## Calculated bulk modulus, estimated Vickers hardness, volume per atom and lattice thermal conductivity at 300 K for crystals that contain phosphorus

The following table gathers the bulk modulus, estimated Vickers hardness, volume per atom and lattice thermal conductivity at 300 K of 7 crystals that contain phosphorus. All values come from calculations with PET-MAD-S 1.6, carried out in UPET 0.3.1. Calculations of this type leave open whether all the crystals listed can be made, and some of them have so far existed only on paper.

```
crystal,bulk modulus (GPa),estimated Vickers hardness (GPa),volume per atom (Å³),lattice thermal conductivity at 300 K (W/(m K))
Al2GaP3 (P3m1),79.82,7.2,20.4,50.08
AlGa3P4 (P-43m),78.73,7.4,20.3,51.48
Al2Ga2InP5 (Imm2),76.14,6.7,21.4,29.82
Al2Ga2SbP3 (Amm2),69.02,6.0,22.4,24.00
Ga2In3P5 (Imm2),68.92,5.7,23.4,35.32
Al6SbAs3P2 (P3m1),68.59,5.8,23.1,32.56
In3SbAsP (P3m1),53.10,3.6,29.5,11.65
```

- The volume per atom ranges from 20.3 Å³ for AlGa3P4 up to 29.5 Å³ for In3SbAsP.
- Sorted by estimated Vickers hardness, the crystals appear in exactly the reverse of the order they take when sorted by volume per atom.
- Among the crystals, 3 contain antimony. Their volume per atom averages 25.0 Å³, and that of the others averages 21.4 Å³.